## Point defects in crystals that contain antimony, calculated defect formation energy and maximum shift of a host atom

The defect formation energy and maximum shift of a host atom of 11 point defects in crystals that contain antimony in this table come from MACE-MPA-0 calculations in MACE.

| crystal | crystal structure | defect | defect formation energy (eV) | max. shift of a host atom (Å) |
|---|---|---|---|---|
| Al2In4Sb5P | P3m1 | Al-on-In antisite (site 1 of 4), cell of 36 atoms | -0.284 | 0.15 |
| BiSb3Te6 | – | Sb-on-Te antisite (site 2 of 6), sheet, cell of 20 atoms | 0.592 | 0.09 |
| Mg3Sb2 | P-3m1 | Mg vacancy (6-fold site), cell of 44 atoms | 0.595 | 0.10 |
| Bi2Sb2Te5Se | – | Te-on-Sb antisite (next to 6 Te), sheet, cell of 20 atoms | 0.840 | 0.06 |
| Ga2InSbAs2 | P3m1 | H interstitial, cell of 25 atoms | 0.901 | 0.54 |
| Ga6SbAs5 | Cm | Cu interstitial, cell of 25 atoms | 1.121 | 0.19 |
| Al2SbAs | P3m1 | As-on-Al antisite (site 6 of 6), cell of 48 atoms | 1.168 | 0.10 |
| Hf2GaSb3 | P-4m2 | B interstitial, cell of 25 atoms | 1.186 | 0.26 |
| GaInSbN | R3m | Ga interstitial, cell of 29 atoms | 1.422 | 2.05 |
| Al7Sb6As | R3m | Al vacancy (site 2 of 7), cell of 41 atoms | 2.267 | 0.54 |
| CoSbS | P2_13 | Sb-on-Co antisite, cell of 24 atoms | 2.609 | 0.35 |

Crystals with a larger maximum shift of a host atom mostly have a higher defect formation energy as well. Compare the Al-on-In antisite in Al2In4Sb5P and the Te-on-Sb antisite in Bi2Sb2Te5Se: the maximum shift of a host atom is larger for the Al-on-In antisite in Al2In4Sb5P (0.15 Å, against 0.06 Å), but the defect formation energy is lower (-0.284 eV, against 0.840 eV). The H interstitial in Ga2InSbAs2 and the B interstitial in Hf2GaSb3 likewise go against the tendency. The maximum shift of a host atom of the H interstitial in Ga2InSbAs2 is larger (0.54 Å against 0.26 Å), and still its defect formation energy is lower (0.901 eV against 1.186 eV). The defects carry no charge. Atoms removed or added are exchanged with the pure elements.